The table below lists the mean nearest-neighbour distance and density of 11 crystals of space group P4mm, all calculated with PET-OMat-S in UPET.

| crystal | mean nearest-neighbour distance (Å) | density (g/cm³) |
|---|---|---|
| In4Au3Sn | 3.0654 | 10.36 |
| TiTaRe2 | 2.7275 | 15.66 |
| Co3Au5 | 2.6521 | 15.62 |
| Gd2AlCo2As | 2.5956 | 7.70 |
| MnFeCo3Pd3 | 2.5277 | 9.62 |
| AlNiCuMo | 2.5274 | 7.87 |
| LiBe2AgP2 | 2.3401 | 3.92 |
| BaYCuAgO5 | 2.1586 | 6.28 |
| SrTiO3 | 2.0765 | 4.94 |
| KTi2TaO6 | 1.9961 | 4.79 |
| LaB5P | 1.8750 | 4.50 |

As a rough rule, crystals with a higher density here also tend to have a larger mean nearest-neighbour distance, though not in every case. SrTiO3 and LiBe2AgP2 go against the trend. The density is higher for SrTiO3 (4.94 g/cm³ versus 3.92 g/cm³), but the mean nearest-neighbour distance of SrTiO3 (2.0765 Å) is smaller than that of LiBe2AgP2 (2.3401 Å).